**Computed gap between filled and empty levels, substitution energy and change in volume per atom for vanadium-doped crystals**

The following table gives the gap between filled and empty levels, substitution energy and change in volume per atom of 8 vanadium-doped crystals, as calculated with r2SCAN in VASP 6.6.1.

| crystal | crystal structure | defect | gap between filled and empty levels (eV) | substitution energy (eV) | change in volume (%) |
|---|---|---|---|---|---|
| Al2O3 | R-3c | V-doped, cell of 40 atoms | 1.130 | 2.266 | 1.35 |
| W2MoSi6 | C222 | V-doped, cell of 36 atoms | 0.000 | -0.293 | -0.51 |
| Na2MoO4 | spinel | V-doped, cell of 28 atoms | 0.124 | 1.448 | -0.82 |
| Ti2Si3C5 | P3m1 | V-doped, cell of 30 atoms | 0.000 | 0.934 | -0.94 |
| Ba2ZnWO6 | Fm-3m | V-doped, cell of 40 atoms | 0.000 | 2.193 | -1.23 |
| Ta2NbN3 | R32 | V-doped, cell of 24 atoms | 0.000 | 0.242 | -1.49 |
| Cu2HgSnS4 | I-42m | V-doped, cell of 32 atoms | 0.025 | -1.314 | -1.95 |
| BeAg2SnS4 | I-4 | V-doped, cell of 32 atoms | 0.265 | -1.191 | -2.05 |

The substitution energy ranged from -1.314 eV for V-doped Cu2HgSnS4 to 2.266 eV for V-doped Al2O3. A tendency was apparent for the change in volume per atom to be larger in crystals whose substitution energy was higher. A comparison of V-doped Ba2ZnWO6 and V-doped W2MoSi6 gave a contrary result: V-doped Ba2ZnWO6 had a higher substitution energy (2.193 eV, against -0.293 eV for V-doped W2MoSi6), but its change in volume per atom was smaller (-1.23 %, against -0.51 %). Averaged over the 3 crystals that contain oxygen, the substitution energy was 1.969 eV, compared with -0.324 eV for the remaining crystals. Only neutral defects were considered, and the pure elements served as the reservoir for exchanged atoms.